### Minimum direct gaps in a set of crystals that contain arsenic

For 8 crystals that contain arsenic, the minimum direct gaps were calculated with LAK using VASP, and the results are given below. The crystal structures had been relaxed with r2SCAN before these calculations. The mean atomic mass in the table is not a calculated result but follows directly from the formula.

```
crystal      structure  minimum direct gap (eV)  mean atomic mass (u)
YAsO4           I4_1/a                      5.1                    38
Al5SbAs2P2        Imm2                      1.6                    47
KSiAsO             R3m                      0.9                    40
NaAs3H2O9          P-1                      3.8                    26
Al3B2AsP4          R3m                      1.2                    30
AlGa2Sb2As        Imm2                      0.8                    81
AlIn5Sb2As4       Pmm2                      0.5                    95
Al2GaBiAs2       I-4m2                      0.9                    80
```

The largest minimum direct gap belongs to YAsO4, at 5.1 eV, while AlIn5Sb2As4 has the smallest, at 0.5 eV. The mean atomic mass and the minimum direct gap tend to move in opposite directions: a higher mean atomic mass usually goes with a smaller minimum direct gap. Compared with NaAs3H2O9, YAsO4 has a higher mean atomic mass (38 u against 26 u) but a larger minimum direct gap (5.1 eV against 3.8 eV), which runs against the trend. Taking the 3 crystals that contain oxygen separately, their mean minimum direct gap is 3.3 eV, compared with 1.0 eV for the remaining crystals.